**Films that contain indium: calculated band gap, work function and mean nearest-neighbour distance**

Listed below are 16 films that contain indium together with their band gap, work function and mean nearest-neighbour distance, as calculated with r2SCAN in VASP.

| crystal | crystal structure | film | band gap (eV) | work function (eV) | mean nearest-neighbour distance (Å) |
|---|---|---|---|---|---|
| LaInO(100) | P4/nmm | 8.1 Å | 0.0 | 2.82 | 2.536 |
| Lu2InPd2(100) | P4/mbm | 7.6 Å | 0.0 | 3.37 | 2.819 |
| Sc2InNi2(100) | P4/mbm | 7.1 Å | 0.0 | 3.38 | 2.565 |
| Sc5InN6(100) | C2/m | 4.8 Å | 0.0 | 3.41 | 2.208 |
| Li2InNi(110) | F-43m | 6.5 Å | 0.0 | 3.67 | 2.561 |
| In2Pd(010) | I4/mmm | 3.7 Å | 0.0 | 3.80 | 2.741 |
| YIn3(111) | Cu3Au type | 10.5 Å | 0.0 | 4.03 | 3.200 |
| Al2GaInTe3Se(010) | Immm | 5.8 Å | 0.0 | 4.12 | 2.790 |
| In2Au(110) | antifluorite | 4.6 Å | 0.0 | 4.22 | 2.844 |
| In3Ru(001) | P4_2/mnm | 10.9 Å | 0.0 | 4.36 | 2.677 |
| In3Ag2(0001) | P-3m1 | 17.5 Å | 0.0 | 4.37 | 2.853 |
| InNi3Bi(11-20) | P-6m2 | 8.5 Å | 0.0 | 4.40 | 2.521 |
| InNiAg(11-20) | P3m1 | 8.9 Å | 0.0 | 4.44 | 2.639 |
| AlIn2SbP2(11-20) | P-3m1 | 5.7 Å | 0.0 | 4.48 | 2.604 |
| InNi(110) | CsCl type | 13.2 Å | 0.0 | 4.55 | 2.662 |
| Sc2AlIn2N5(100) | C2/m | 9.1 Å | 0.0 | 5.14 | 2.116 |

No clear connection between the work function and the mean nearest-neighbour distance emerges from these data. Compare Lu2InPd2(100) and Sc5InN6(100): the work function is 3.37 eV and 3.41 eV, nearly identical, whereas the mean nearest-neighbour distance is 2.819 Å and 2.208 Å.